Density, band gap and electronic permittivity of crystals that contain cadmium

Below are 10 crystals that contain cadmium. For each, the table gives density, band gap and electronic permittivity, calculated with r2SCAN in the unnamed code.

| crystal | structure | density (g/cm³) | band gap (eV) | electronic relative permittivity |
|---|---|---|---|---|
| CaMg2ZnCd2S6 | Cm | 3.255 | 2.64 | 4.5 |
| Cd3Cl4F2 | I4/mmm | 3.497 | 3.22 | 2.7 |
| KCdCO3F | P-6m2 | 3.929 | 2.68 | 2.6 |
| MgCdSeS | Cm | 3.995 | 2.10 | 4.8 |
| CaMg2ZnCd2Se6 | Cm | 4.231 | 2.04 | 5.1 |
| CaMg2ZnCd2O6 | Cm | 4.669 | 1.76 | 3.8 |
| MgCdTe2 | P3m1 | 4.710 | 1.84 | 6.0 |
| CdS | zinc blende | 4.725 | 1.54 | 5.5 |
| MgCd2HgS4 | I-42m | 4.837 | 1.61 | 5.5 |
| ZnCd2Te3 | Cmc2_1 | 5.666 | 1.37 | 7.5 |

- Look at electronic permittivity and density side by side. A higher electronic permittivity usually comes with a higher density.
- CaMg2ZnCd2S6 goes against this. Its electronic permittivity is higher than that of KCdCO3F, 4.5 against 2.6. Yet its density is lower: 3.255 g/cm³ against 3.929 g/cm³.
- Here is a group series: CaMg2ZnCd2O6 3.8, CaMg2ZnCd2S6 4.5, CaMg2ZnCd2Se6 5.1. The electronic permittivity increases from each crystal to the next.
- Compare the two ends. ZnCd2Te3 shows the highest electronic permittivity, 7.5. KCdCO3F shows the lowest electronic permittivity, 2.6.